We calculate the mean nearest-neighbour distance, formation energy and minimum optical phonon frequency of 12 crystals of space group I4/mcm with PET-OMAD-S in UPET 0.3.1, and the table below gives the results.

```
crystal,mean nearest-neighbour distance (Å),formation energy (eV/atom),min. optical phonon at Γ (cm⁻¹)
ZnSnTe2,3.0579,0.0634,-100
KInTe2,3.0279,-0.6772,46
KInSe2,2.8220,-0.8850,62
NaInSe2,2.7775,-0.7735,54
Hf2Rh,2.7534,-0.5744,67
In2Cu,2.7507,-0.0128,69
LiInSe2,2.7480,-0.7071,-134
Ti5AlSb2,2.6903,-0.5504,78
MgPbS2,2.6365,-0.8638,-59
GaTlSe2,2.6290,-0.5340,17
Ti2Ir,2.6193,-0.5634,77
ZnPbS2,2.5461,-0.5457,-50
```

The minimum optical phonon frequency ranges from -134 cm⁻¹ for LiInSe2 to 78 cm⁻¹ for Ti5AlSb2. The mean nearest-neighbour distance does not follow the minimum optical phonon frequency in any clear way in this set. With one element moving down its group, the minimum optical phonon frequency rises each time, as the series LiInSe2 -134 cm⁻¹, NaInSe2 54 cm⁻¹, KInSe2 62 cm⁻¹ shows. The table reports each imaginary frequency with a minus sign, so any negative entry signals that the structure is unstable in this form.